Formation energy, mean nearest-neighbour distance and density in crystals of space group Cmmm that contain nitrogen

Calculations with PBE in VASP give the formation energy, mean nearest-neighbour distance and density shown here. The set holds 20 crystals of space group Cmmm that contain nitrogen. One column is different. The mean atomic mass comes from the formula, not from the calculations.

```
crystal	formation energy (eV/atom)	mean nearest-neighbour distance (Å)	density (g/cm³)	mean atomic mass (u)
Ta4CN3	-0.83	2.189	14.7	97
ZrHf3N4	-1.76	2.259	12.0	85
Hf4TiCrN6	-1.54	2.168	11.2	75
HfCrN	-0.81	2.050	10.8	81
HfMo3N4	-0.50	2.186	10.3	65
Zr2Hf2CN3	-1.60	2.289	10.2	74
Ti2Ta2CN	-0.84	2.102	10.1	81
Hf2TiVN4	-1.53	2.194	9.9	64
Cd2Co2N	0.37	2.165	8.5	71
Nb8N5	-0.94	2.176	8.1	63
V8N5	-0.93	2.006	6.1	37
NbBrN	-0.59	2.244	5.9	62
BiSbN2Cl2	0.26	2.355	5.9	72
ZrTi3N4	-1.70	2.149	5.9	36
YSc2InN4	-1.25	2.324	5.7	44
Sc3InN4	-1.32	2.256	5.3	38
LaSc3N4	-1.58	2.323	5.1	41
Sc7InN8	-1.62	2.243	4.8	34
Ti4CN	-1.02	2.095	4.7	36
YScAl2N4	-1.19	2.209	4.5	30
```

Of all the crystals here, Ta4CN3 has the highest density. Its value is 14.7 g/cm³. The lowest density is that of YScAl2N4, 4.5 g/cm³. In most cases, the mean atomic mass is higher when the density is higher. This is a tendency, not a law. ZrTi3N4 goes against this. Its density is higher than that of LaSc3N4, 5.9 g/cm³ against 5.1 g/cm³. Yet its mean atomic mass is lower: 36 u against 41 u. The volume per atom of LaSc3N4 is 13.35 Å³. For ZrTi3N4 it is 10.27 Å³. This difference is the reason LaSc3N4 is less dense, even with its heavier atoms. Density is mean atomic mass divided by volume per atom. Look also at Hf2TiVN4 and BiSbN2Cl2. With 9.9 g/cm³, Hf2TiVN4 has the higher density of the two, while BiSbN2Cl2 has 5.9 g/cm³. In mean atomic mass, though, Hf2TiVN4 comes out lower, with 64 u against 72 u for BiSbN2Cl2. Of the two, BiSbN2Cl2 has the heavier atoms. Still, it is the less dense one. Its atoms take up more room: 20.24 Å³ per atom against 10.68 Å³ for Hf2TiVN4. Density is mean atomic mass over volume per atom, so this explains it. A mean density of 10.7 g/cm³ holds for the 6 crystals that contain hafnium. The remaining crystals average 6.8 g/cm³.